Computed elastic constant C33 and bulk modulus for a set of crystals that contain nickel

Listed below are the elastic constant C33 and bulk modulus of 13 crystals that contain nickel, each of them calculated at the PET-OMat-S level with UPET 0.3.1.

| crystal | C33 (GPa) | bulk modulus (GPa) |
|---|---|---|
| Ta3AlNi8 (R3m) | 348 | 212.2 |
| Co3Ni3Pd (R3) | 333 | 172.7 |
| TiAl3Ni3Mo (R3m) | 259 | 151.1 |
| MnFe4Co2Ni3 (P4mm) | 228 | 145.2 |
| Co2NiPd (P4/mmm) | 227 | 172.8 |
| CoNi2RuSi8 (R-3m) | 224 | 151.3 |
| HfNi2SnO6 (R3) | 219 | 160.0 |
| Mn3CoNiPd (P4mm) | 213 | 160.0 |
| Al10NiW (P312) | 209 | 110.7 |
| Ti2NiCu (P4/nmm) | 204 | 136.7 |
| CoNiRuSi6 (I4mm) | 200 | 149.6 |
| NiCuTe2 (R-3m) | 99 | 78.9 |
| SrGaNi2Si (I4mm) | 73 | 63.3 |

Within this set, Ta3AlNi8 has the highest elastic constant C33, at 348 GPa, whereas SrGaNi2Si has the lowest elastic constant C33, at 73 GPa. There is a general tendency for the elastic constant C33 to increase along with the bulk modulus: a higher bulk modulus usually goes together with a higher elastic constant C33. An exception can be seen in Mn3CoNiPd compared with MnFe4Co2Ni3, since Mn3CoNiPd has a higher bulk modulus (160.0 GPa as opposed to 145.2 GPa) but a lower elastic constant C33 (213 GPa as opposed to 228 GPa). Taken as a group, the 3 crystals that contain aluminium show a mean elastic constant C33 of 272 GPa, compared with 202 GPa for the others.